### Band gap and mean nearest-neighbour distance for crystals that contain nitrogen

We calculated the band gap and mean nearest-neighbour distance of 8 crystals that contain nitrogen. The method was revPBE+D3(BJ), and the program was Quantum ESPRESSO 7.5. The results are in the table. Unlike the other columns, the mean atomic mass was not computed. It was derived from the formula.

| crystal | band gap (eV) | mean nearest-neighbour distance (Å) | mean atomic mass (u) |
|---|---|---|---|
| BAsPN (P3m1) | 0.00 | 1.766 | 32.68 |
| Al2GaP2N (P3m1) | 0.00 | 2.124 | 33.27 |
| InBPN (P3m1) | 0.00 | 1.808 | 42.65 |
| AlBAsN (P-6m2) | 0.38 | 1.874 | 31.68 |
| In4PN3 (P-43m) | 0.00 | 2.243 | 66.53 |
| Al4PN3 (P-43m) | 0.00 | 1.975 | 22.62 |
| Ga4PN3 (P-43m) | 0.00 | 2.038 | 43.99 |
| B4PN3 (P-43m) | 1.76 | 1.649 | 14.53 |

- The mean nearest-neighbour distance was largest for In4PN3 (2.243 Å) and smallest for B4PN3 (1.649 Å).
- We saw a tendency in the table. Where the mean atomic mass was higher, the mean nearest-neighbour distance was mostly larger too.
- Compare BAsPN with Al4PN3. The mean atomic mass of BAsPN was 32.68 u, that of Al4PN3 was 22.62 u. The mean nearest-neighbour distance came to 1.766 Å and 1.975 Å. So the mean nearest-neighbour distance of BAsPN was smaller, against the tendency.
- Compare BAsPN with Al2GaP2N. Their mean atomic mass values were close, 32.68 u and 33.27 u. Their mean nearest-neighbour distance values, 1.766 Å and 2.124 Å, were clearly apart.